Calculations with HSE06 in the unnamed code gave the mean nearest-neighbour distances of 7 crystals that contain tin, which are listed here. The mean atomic mass is not a calculated result but follows from the formula.

<table>
<tr><th>crystal</th><th>structure</th><th>mean nearest-neighbour distance (Å)</th><th>mean atomic mass (u)</th></tr>
<tr><td>ZnCuAgSnS4</td><td>I-4</td><td>2.38</td><td>60</td></tr>
<tr><td>CuSn</td><td>NiAs type</td><td>2.62</td><td>91</td></tr>
<tr><td>TiSn3O8</td><td>Immm</td><td>2.00</td><td>44</td></tr>
<tr><td>SiGe4Sn3</td><td>P-43m</td><td>2.52</td><td>84</td></tr>
<tr><td>Si3Ge4Sn</td><td>P-43m</td><td>2.45</td><td>62</td></tr>
<tr><td>Cr6GeSn</td><td>P-3m1</td><td>2.41</td><td>63</td></tr>
<tr><td>TiSn3O8</td><td>C222</td><td>1.99</td><td>44</td></tr>
</table>

Crystals with a larger mean nearest-neighbour distance tend to have a higher mean atomic mass. The tendency does not hold for Si3Ge4Sn and Cr6GeSn. Although Si3Ge4Sn has the larger mean nearest-neighbour distance, 2.45 Å compared with 2.41 Å, its mean atomic mass of 62 u is lower than the 63 u of Cr6GeSn. CuSn shows the largest mean nearest-neighbour distance, 2.62 Å, while TiSn3O8 (C222) shows the smallest mean nearest-neighbour distance, 1.99 Å.